## Overview of band gap and mean nearest-neighbour distance in single layers that contain oxygen

This table collects calculated band gap and mean nearest-neighbour distance for 8 single layers that contain oxygen, obtained with PBE in CP2K.

```
crystal    band gap (eV)  mean nearest-neighbour distance (Å)
BiClO                2.5                               2.6104
GaBCO                1.4                               1.7708
WMoO4                1.1                               2.0304
NbGaSe2O2            1.0                               2.0925
TaO2                 0.0                               2.0748
Sc4CCl4O             0.0                               2.3987
VO2                  0.0                               1.9519
NbO2                 0.0                               2.0903
```

No clear tendency links the band gap of these crystals to their mean nearest-neighbour distance.